Below, 8 crystals of space group Fmmm that contain oxygen are listed together with their lattice parameters c, which were obtained from PBEsol calculations in the unnamed code. Unlike the other columns, the mean atomic mass follows directly from the formula.

```
crystal      mean atomic mass (u)   c (Å)
Cs2AgAuO2                  100.44  14.580
Nd2PtO4                     78.22  13.212
Nd2MnO4                     58.20  12.757
Nd2CoO4                     58.77  12.290
Nd2NiO4                     58.74  12.170
Mn3CuO4                     36.54  10.134
Ni3CuO4                     37.95   9.945
Sr3Ca3Nb2O8                 43.56   9.555
```

- Crystals with a higher mean atomic mass tend to have a larger lattice parameter c as well.
- One exception is given by Sr3Ca3Nb2O8, whose mean atomic mass (43.56 u) is higher than that of Mn3CuO4 (36.54 u) while its lattice parameter c (9.555 Å) is smaller than that of Mn3CuO4 (10.134 Å).
- Averaged over the 4 crystals that contain neodymium, the lattice parameter c is 12.607 Å, while the remaining crystals average 11.053 Å.
- The smallest lattice parameter c was calculated for Sr3Ca3Nb2O8 and the largest for Cs2AgAuO2, with values of 9.555 Å and 14.580 Å respectively.